Computed extinction coefficient at 589 nm and reflectance at 589 nm for a set of crystals that contain iridium

For 7 crystals that contain iridium, the extinction coefficient at 589 nm and reflectance at 589 nm were calculated with PBEsol, using VASP 6.6.1. The table collects the results.

| crystal | extinction coefficient at 589 nm | reflectance at 589 nm (%) |
|---|---|---|
| GaIr (Pnma) | 3.316 | 55.20 |
| NiIrGe2 (P2_1/c) | 2.817 | 51.07 |
| NiIrGe2 (Pmc2_1) | 2.738 | 49.66 |
| IrGe (Pnma) | 2.216 | 44.55 |
| IrPb (NiAs type) | 3.322 | 56.53 |
| IrSi (Pnma) | 1.119 | 38.92 |
| TiIr (CsCl type) | 2.195 | 45.83 |

Of all entries, IrPb shows the highest reflectance at 589 nm and IrSi the lowest reflectance at 589 nm. Crystals with a higher reflectance at 589 nm mostly have a higher extinction coefficient at 589 nm as well. Compare TiIr with IrGe: a higher reflectance at 589 nm for TiIr (45.83 % against 44.55 %) comes with a lower extinction coefficient at 589 nm (2.195 against 2.216).